**Crystals of space group Pm-3m: Young's modulus, elastic constant C12 and density**

For 12 crystals of space group Pm-3m, Young's modulus, elastic constant C12 and density were computed with MACE-MPA-0, using MACE, and are collected below. For reference, the mean atomic mass is read off the formula rather than calculated.

| crystal | Young's modulus (GPa) | C12 (GPa) | mean atomic mass (u) | density (g/cm³) |
|---|---|---|---|---|
| Lu3GaN4 | 310.4 | 102 | 81.33 | 10.73 |
| Yb3SnO | 129.6 | 37 | 130.77 | 9.88 |
| TaV3C4 | 463.4 | 148 | 47.73 | 8.24 |
| Eu3CoO4 | 154.1 | 45 | 72.35 | 8.04 |
| Ba3GeTe4 | 41.4 | 5 | 124.38 | 5.08 |
| Sr3NiO4 | 149.6 | 40 | 48.19 | 5.04 |
| BaB6 | 294.8 | 67 | 28.88 | 4.37 |
| Na3TlTe3 | 22.0 | 12 | 93.74 | 4.26 |
| Sr4SeS3 | 75.7 | 18 | 65.70 | 3.80 |
| SrB6 | 229.2 | 58 | 21.78 | 3.47 |
| Ca3CO | 81.5 | 16 | 29.65 | 2.55 |
| CaB6 | 150.6 | 51 | 14.99 | 2.47 |

As a rule, though with exceptions, the Young's modulus is higher in crystals whose elastic constant C12 is higher. An exception is Na3TlTe3 against Ba3GeTe4. Its elastic constant C12 is higher (12 GPa against 5 GPa), yet its Young's modulus is lower (22.0 GPa against 41.4 GPa).